The table lists 14 point defects in crystals that contain titanium with their distance to the site's neighbours and substitution energy. Every value comes from my PBE+D3(BJ) calculations in VASP 6.6.1.

```
crystal     crystal structure                                                               defect  mean distance to neighbours (Å)  substitution energy (eV)
TiMoSeS3                 P3m1                                           Sb-doped, cell of 24 atoms                             2.92                     2.070
TiSnTe4                  P3m1                                           In-doped, cell of 24 atoms                             2.92                    −0.071
ZrTiTe4                  P2/m                                           Hf-doped, cell of 24 atoms                             2.86                    −0.380
TiSn3Se5S3               P3m1                                           Sb-doped, cell of 36 atoms                             2.69                     0.841
TiSnS4                   P3m1                                           Bi-doped, cell of 24 atoms                             2.67                     1.562
TiSnTe2S2                P3m1                                           As-doped, cell of 24 atoms                             2.64                     0.938
TiPb2S6                 P-3m1                                           In-doped, cell of 36 atoms                             2.61                    −0.759
TiPtSe4                 P-3m1                                           Ta-doped, cell of 24 atoms                             2.60                     1.070
Hf2TiSe3S3               P3m1                                           Cl-doped, cell of 36 atoms                             2.59                    −0.901
TiIN                     Pmmn                                           Se-doped, cell of 24 atoms                             2.53                     1.295
LiTi3S6                 P-3m1                                           Hf-doped, cell of 30 atoms                             2.50                    −0.624
TiS2                CdI2 type  P-doped, +1.5% biaxial strain in the (0001) plane, cell of 27 atoms                             2.45                     2.000
TiSn2S6                  C2/m                                           Al-doped, cell of 27 atoms                             2.44                    −0.938
TiMoSe2S2               P-6m2                                            N-doped, cell of 24 atoms                             1.96                     1.426
```

As far as I can tell, knowing the distance to the site's neighbours of a crystal in this set tells you little about its substitution energy.

The defect energies assume neutral defects and atoms exchanged with the pure elements.